### Calculated elastic constant C12, minimum optical phonon frequency and elastic constant C13 of crystals that contain platinum

Calculations with SevenNet-0 in SevenNet gave the elastic constant C12, minimum optical phonon frequency and elastic constant C13 of 12 crystals that contain platinum. The table shows the results.

| crystal | structure | C12 (GPa) | min. optical phonon at Γ (cm⁻¹) | C13 (GPa) |
|---|---|---|---|---|
| La2PtSnO6 | R-3 | 774.9 | -41.52 | 80.9 |
| Pd3PtTe4 | P-3m1 | 98.6 | 18.87 | 85.1 |
| Al2Pt8Te | P4/mmm | 144.7 | 23.46 | 119.8 |
| FeNiPt | P3m1 | 215.1 | 65.80 | 124.9 |
| Cu2Pt3 | P-3m1 | 181.5 | 64.40 | 133.0 |
| Al4AgPtRu2 | R-3m | 151.2 | 22.92 | 141.5 |
| Ti3Pt3Si2Ge | P-6 | 162.6 | 29.41 | 143.5 |
| Fe2Co3Cu2Pt7 | P4mm | 139.8 | 23.83 | 153.6 |
| Nb7Pt6 | R-3m | 173.5 | 32.53 | 168.1 |
| PtRhRu2 | P3m1 | 247.3 | 30.16 | 203.8 |
| NiPt | P4/mmm | 126.2 | 141.26 | 213.0 |
| Fe2PtRu | P4/mmm | 310.3 | 97.34 | 239.6 |

The minimum optical phonon frequency ranges from -41.52 cm⁻¹ for La2PtSnO6 to 141.26 cm⁻¹ for NiPt. In most cases, a higher elastic constant C13 comes with a higher minimum optical phonon frequency. Fe2Co3Cu2Pt7 and FeNiPt break the pattern. The elastic constant C13 is 153.6 GPa for Fe2Co3Cu2Pt7 and 124.9 GPa for FeNiPt. The minimum optical phonon frequency is 23.83 cm⁻¹ for Fe2Co3Cu2Pt7 and 65.80 cm⁻¹ for FeNiPt, so that of Fe2Co3Cu2Pt7 is lower. This is not the only exception. For Ti3Pt3Si2Ge and Cu2Pt3, the elastic constant C13 is 143.5 GPa and 133.0 GPa, so Ti3Pt3Si2Ge has the higher elastic constant C13. The minimum optical phonon frequency is 29.41 cm⁻¹ for Ti3Pt3Si2Ge and 64.40 cm⁻¹ for Cu2Pt3, so the minimum optical phonon frequency of Ti3Pt3Si2Ge is lower.

In the table, a negative frequency stands for an imaginary one. An imaginary frequency means the structure is not stable in this form.